**A table of transverse speed of sound, density and shear modulus for crystals that contain nickel**

For 7 crystals that contain nickel, the transverse speed of sound, density and shear modulus were calculated with MACE-MPA-0 in MACE 0.3.16, and the table gathers the results.

```
crystal,transverse speed of sound (km/s),density (g/cm³),shear modulus (GPa)
FeNiS4 (P2/m),3.934,4.8,74.2
CrFeNiCu (P4mm),2.829,8.3,66.2
Mn2GaTlNi4 (R-3m),2.005,9.5,38.3
FeNi3 (Cu3Au type),3.459,8.6,103.2
TiNi2 (cubic Laves),3.333,7.2,80.2
CoNi3Ag4 (R3m),2.190,9.5,45.5
NiReSb (half-Heusler),1.472,12.0,26.1
```

A higher transverse speed of sound generally goes with a lower density here, although individual crystals may not follow it. One pair that goes against it is FeNi3 and CrFeNiCu. Although FeNi3 has the higher transverse speed of sound, 3.459 km/s compared with 2.829 km/s, its density of 8.6 g/cm³ is higher than the 8.3 g/cm³ of CrFeNiCu.

Of all the crystals listed, NiReSb has the highest density (12.0 g/cm³) and FeNiS4 the lowest density (4.8 g/cm³). Among the 3 crystals that contain iron, the mean density is 7.2 g/cm³, compared with 9.6 g/cm³ among the others.